# Films that contain selenium: mean nearest-neighbour distance and band gap

In this section we turn to 8 films that contain selenium, whose mean nearest-neighbour distance and band gap were calculated with PBEsol using VASP 6.6.1 and are set out in the table below.

| crystal | crystal structure | film | mean nearest-neighbour distance (Å) | band gap (eV) |
|---|---|---|---|---|
| SnSe(110) | rock salt | 10.6 Å | 2.858 | 0.00 |
| MgSe(001) | rock salt | 8.2 Å | 2.667 | 1.84 |
| Hg5TeSe4(100) | I-4m2 | 8.8 Å | 2.619 | 0.46 |
| NiSe(10-10) | NiAs type | 12.7 Å | 2.432 | 0.00 |
| ZrHfSeO3(010) | – | 10 Å, Se at the surface | 2.199 | 1.88 |
| Sc2BiSeBrO3(101) | – | 7 Å, Se at the surface | 2.134 | 2.58 |
| Hf5Se2O8(100) | – | 12 Å, Se at the surface | 2.108 | 0.28 |
| Si4SeO7(110) | – | 12 Å, Se at the surface | 1.815 | 0.00 |

In this table the band gap does not follow the mean nearest-neighbour distance in any evident manner. With respect to mean nearest-neighbour distance, Sc2BiSeBrO3(101) and Hf5Se2O8(100) are almost alike, at 2.134 Å and 2.108 Å, yet the band gap is 2.58 eV for the one and 0.28 eV for the other.